### Data on crystals of four elements: mean nearest-neighbour distance, density and density of states near the Fermi level

This table collects calculated mean nearest-neighbour distance, density and density of states near the Fermi level for 14 crystals of four elements, obtained with PBE+D3(BJ) as implemented in VASP 6.6.1. The mean atomic mass is not a result of the calculations but follows directly from the formula.

```
crystal      structure  mean nearest-neighbour distance (Å)  density (g/cm³)  DOS within 0.2 eV of the Fermi level (states/eV per atom)  mean atomic mass (u)
CuC2S2N2           P-1                                1.408             2.54                                                      0.244                    26
AlCuNCl            R3m                                2.012             3.72                                                      0.470                    35
TiVSe3S             Pm                                2.431             5.36                                                      0.532                    61
InAuTeS            R3m                                2.551             7.02                                                      0.080                   118
MoSnSe2S2          R3m                                2.552             5.80                                                      0.264                    73
ScIn2AsP2        P-6m2                                2.561             4.19                                                      0.122                    69
Ta2TeSe2S         P3m1                                2.587             8.76                                                      0.800                   113
Zr2AlPd3Cl2      I-4m2                                2.587             6.25                                                      0.531                    75
TaMoTe2Se2        P3m1                                2.629             8.38                                                      0.540                   115
HfPtTeSe3         P3m1                                2.631             8.63                                                      0.199                   123
TiMoTe2Se2       P-6m2                                2.647             6.91                                                      0.517                    93
TaWTe2Se2         P3m1                                2.650             9.52                                                      0.545                   130
SnSb2P2I2          R3m                                2.873             5.99                                                      0.558                    97
TaBi2SbCl2       P-6m2                                2.964             9.14                                                      0.447                   132
```

Crystals with a higher mean atomic mass mostly have a larger mean nearest-neighbour distance as well. One case against the tendency: InAuTeS, with a higher mean atomic mass than TiMoTe2Se2 (118 u against 93 u), has a mean nearest-neighbour distance of 2.551 Å, which is smaller than the 2.647 Å of TiMoTe2Se2. For mean nearest-neighbour distance, the extremes are TaBi2SbCl2 with 2.964 Å and CuC2S2N2 with 1.408 Å. A calculated result does not mean that a crystal can be made. Some entries here exist only on paper.